Calculated maximum atomic spin moment and volume per atom of crystals that contain copper

For 12 crystals that contain copper, the table gives the maximum atomic spin moment and volume per atom as calculated with PBE in GPAW.

| crystal | max. spin moment of an atom (μB) | volume per atom (Å³) |
|---|---|---|
| MnCuSb (I-4m2) | 3.8 | 18.8 |
| Mn2Cu2SbAs (P2_1/m) | 3.5 | 16.0 |
| Mn2In8CuAg (P422) | 3.1 | 21.3 |
| FeCu2SnS4 (I-42m) | 3.0 | 20.2 |
| Mn3Cu2AuSn2 (Pm) | 3.0 | 15.8 |
| VCr4CuS8 (F-43m) | 2.7 | 17.7 |
| Fe2NiCu (P4/mmm) | 2.6 | 11.7 |
| Zn4FeCu (P6/mmm) | 2.4 | 13.6 |
| CoCu2Ag (P2/m) | 1.6 | 13.3 |
| ScCr2CuS4 (P4/mmm) | 0.9 | 16.6 |
| NiCu (WC type) | 0.2 | 11.4 |
| InCuF4 (R-3m) | 0.1 | 12.9 |

- At the top of the range for volume per atom stands Mn2In8CuAg with 21.3 Å³. At the bottom stands NiCu with 11.4 Å³.
- Crystals with a larger maximum atomic spin moment mostly have a larger volume per atom as well.
- Compare Fe2NiCu with ScCr2CuS4: Fe2NiCu has the larger maximum atomic spin moment, 2.6 μB against 0.9 μB, while its volume per atom of 11.7 Å³ is smaller than the 16.6 Å³ of ScCr2CuS4.
- Averaging the volume per atom gives 18.0 Å³ over the 4 crystals that contain manganese and 14.7 Å³ over the others.

Calculations of this kind do not show whether all of these crystals can be made, and some of them exist only on paper.